## Calculated distance to the site's neighbours, change in volume per atom and density of states near the Fermi level of point defects in crystals that contain aluminium

The table below lists the distance to the site's neighbours, change in volume per atom and density of states near the Fermi level of 14 point defects in crystals that contain aluminium, all calculated with PBEsol in VASP.

| crystal | crystal structure | defect | mean distance to neighbours (Å) | change in volume (%) | DOS within 0.4 eV of the Fermi level (states/eV per atom) |
|---|---|---|---|---|---|
| Al5Ni2 | I4/mmm | 10% Zn | 2.533 | −0.7 | 0.357 |
| Al4In2As5P | P3m1 | Si-doped, cell of 36 atoms | 2.651 | −0.1 | 0.330 |
| Mg2Mn3AlSe8 | R-3m | Ga-doped, cell of 28 atoms | 2.475 | −0.6 | 0.415 |
| Al5Rh2 | P6_3/mmc | Ni-doped, cell of 28 atoms | 2.463 | −1.3 | 0.201 |
| AlNi | R-3m | Hg-doped, cell of 32 atoms | 2.671 | 1.7 | 0.506 |
| YAlIr | Imma | 25% Zn | 2.666 | −0.6 | 0.609 |
| AlIn2PN2 | P3m1 | As-doped, cell of 36 atoms | 2.418 | 0.7 | 0.080 |
| TiAl | WC type | Sc-doped, cell of 36 atoms | 2.920 | 1.2 | 1.091 |
| ZrAl3 | I4/mmm | 25% Ta | 2.854 | −2.4 | 0.280 |
| Cr2AlC | P6_3/mmc | Pb-doped, cell of 32 atoms | 2.779 | 2.4 | 0.900 |
| LiAl2Pd | Heusler | Ag-doped, cell of 32 atoms | 2.664 | 1.1 | 0.214 |
| AlGaSbP | R3m | As-doped, cell of 28 atoms | 2.520 | 0.8 | 0.053 |
| Al2Ga4As3N3 | P3m1 | In-doped, cell of 36 atoms | 2.292 | 1.3 | 0.103 |
| Al4CuRu | P4/mmm | 12.5% Zn | 2.755 | −0.5 | 0.356 |

The highest density of states near the Fermi level in the table belongs to Sc-doped TiAl, at 1.091 states/eV per atom, and the lowest to As-doped AlGaSbP, at 0.053 states/eV per atom. Crystals with a higher density of states near the Fermi level tend, on the whole, to have a larger distance to the site's neighbours as well. This does not hold for every pair. Although the density of states near the Fermi level of Ga-doped Mg2Mn3AlSe8 (0.415 states/eV per atom) is higher than that of ZrAl3 with 25% Ta (0.280 states/eV per atom), the distance to the site's neighbours of Ga-doped Mg2Mn3AlSe8 is smaller: 2.475 Å against 2.854 Å. Likewise, Al5Ni2 with 10% Zn has a higher density of states near the Fermi level than Ag-doped LiAl2Pd (0.357 states/eV per atom and 0.214 states/eV per atom respectively), while its distance to the site's neighbours is smaller (2.533 Å and 2.664 Å). If we group together the 3 crystals that contain phosphorus, their densities of states near the Fermi level average 0.154 states/eV per atom. The other crystals average 0.457 states/eV per atom.